Computed substitution energy and gap between filled and empty levels of point defects in crystals that contain oxygen

The table lists the substitution energy and gap between filled and empty levels of 8 point defects in crystals that contain oxygen, calculated with PBE in GPAW.

| crystal | crystal structure | defect | substitution energy (eV) | gap between filled and empty levels (eV) |
|---|---|---|---|---|
| Zr3HfO8 | Amm2 | Sn-doped, cell of 24 atoms | 5.80 | 3.923 |
| Ta2O5 | Cmmm | Nb-doped, cell of 28 atoms | 0.48 | 2.043 |
| VCdAgO4 | Pnma | Cu-doped, cell of 28 atoms | 0.02 | 1.028 |
| ZnO | zinc blende | Hg-doped, cell of 32 atoms | 2.69 | 0.355 |
| WMoO6 | Amm2 | Ta-doped, cell of 32 atoms | -1.01 | 0.000 |
| BaTiFe2O6 | R3 | Sb-doped, cell of 40 atoms | 5.02 | 0.000 |
| CdSO4 | Pmn2_1 | Sb-doped, cell of 24 atoms | 2.59 | 0.000 |
| SiSn3O8 | Cmmm | Bi-doped, cell of 24 atoms | 2.88 | 0.000 |

The table reveals no clear link between the gap between filled and empty levels and the substitution energy. We treat the defects as neutral and take the pure elements as the source and sink of exchanged atoms.